## Crystals of space group P1 that contain nitrogen: lattice parameter b, Debye temperature and density

For 6 crystals of space group P1 that contain nitrogen, the lattice parameter b, Debye temperature and density were calculated with PET-OMat-S, using UPET 0.3.1. The results are gathered in the table below.

| crystal | b (Å) | elastic Debye temperature (K) | density (g/cm³) |
|---|---|---|---|
| Si9Ge3N16 | 7.92 | 840.31 | 3.69 |
| ZnCd5W2N8 | 6.04 | 307.93 | 7.53 |
| Mg3ZnGe2Sn2N8 | 5.73 | 539.40 | 5.01 |
| CrW4MoN6 | 5.67 | 490.53 | 13.33 |
| HfZn4Si2GeN8 | 5.50 | 548.53 | 6.08 |
| Al3In2BN6 | 5.50 | 689.95 | 5.04 |

- Among the crystals in the table, CrW4MoN6 has the highest density (13.33 g/cm³), and Si9Ge3N16 has the lowest density (3.69 g/cm³).
- The Debye temperature and the density tend to move in opposite directions: where the Debye temperature is higher, the density is mostly lower.
- An exception is CrW4MoN6. Its Debye temperature (490.53 K) is higher than that of ZnCd5W2N8 (307.93 K), while its density (13.33 g/cm³) is higher than that of ZnCd5W2N8 (7.53 g/cm³).
- If we take the 3 crystals that contain germanium, their mean density is 4.93 g/cm³. For the remaining crystals it is 8.63 g/cm³.